Crystals of space group P4mm: band gap, density of states near the Fermi level and lattice parameter a

For 8 crystals of space group P4mm we have calculated the band gap, density of states near the Fermi level and lattice parameter a with MS2, using VASP 6.6.1, and the results are collected in the following table. One column stands apart: the mean atomic mass is fixed by the formula and is not a result of the calculations.

```
crystal     band gap (eV)  mean atomic mass (u)  DOS within 0.2 eV of the Fermi level (states/eV per atom)  a (Å)
Pt2SiGe             0.000                   123                                                      0.152   3.46
Li2PbBiSb           0.000                   110                                                      0.425   4.07
Li2PbBiP            0.000                    92                                                      0.387   3.74
Li2PbBiN            0.000                    89                                                      0.106   3.32
Pd2SiGe             0.000                    78                                                      0.247   3.39
Fe5Co3NiPt          0.000                    71                                                      0.687   2.77
CoRuSiGe            0.000                    65                                                      0.235   2.91
CoNiSiGe            0.000                    55                                                      0.325   2.80
```

A larger lattice parameter a mostly goes together with a higher mean atomic mass in this table, although some crystals depart from this. Exceptions exist, and Li2PbBiSb and Pt2SiGe provide one. Although Li2PbBiSb has the larger lattice parameter a of the two, 4.07 Å against 3.46 Å, its mean atomic mass of 110 u is lower than that of Pt2SiGe, 123 u. The 3 crystals that contain cobalt have a mean lattice parameter a of 2.83 Å, the others one of 3.60 Å.